Below are 10 films that contain selenium. Their electron affinity, band gap and ionisation energy come from calculations with HSE06@PBE in GPAW. The structures used here come from an earlier relaxation with LDA.

```
crystal,crystal structure,film,electron affinity (eV),band gap (eV),ionisation energy (eV)
GaTlSe2(100),I4/mcm,3.9 Å,4.39,1.5,5.9
Ag6SeO2(111),–,"8 Å, Se at the surface",4.14,2.0,6.1
PbSe(110),rock salt,17.4 Å,3.80,1.0,4.8
ZnCd2SeS2(010),Cm,8.0 Å,3.70,2.8,6.5
Ag2Se(100),Cmcm,4.5 Å,3.47,2.7,6.1
MgHgSe2(11-20),P3m1,4.3 Å,3.45,3.0,6.5
Pb3TeSeS(11-20),P3m1,8.6 Å,3.45,1.5,5.0
K2Se3(110),Cmc2_1,17.9 Å,3.26,1.6,4.8
Zn4SeS3(11-20),P3m1,9.5 Å,3.05,3.6,6.6
YAgSe2(11-20),P3m1,8.3 Å,3.02,2.7,5.8
```

Crystals with a higher ionisation energy mostly have a larger band gap as well. This is a trend, not a strict rule. GaTlSe2(100) and K2Se3(110) go against this trend. The ionisation energy of GaTlSe2(100) is higher (5.9 eV against 4.8 eV). But its band gap is smaller (1.5 eV against 1.6 eV).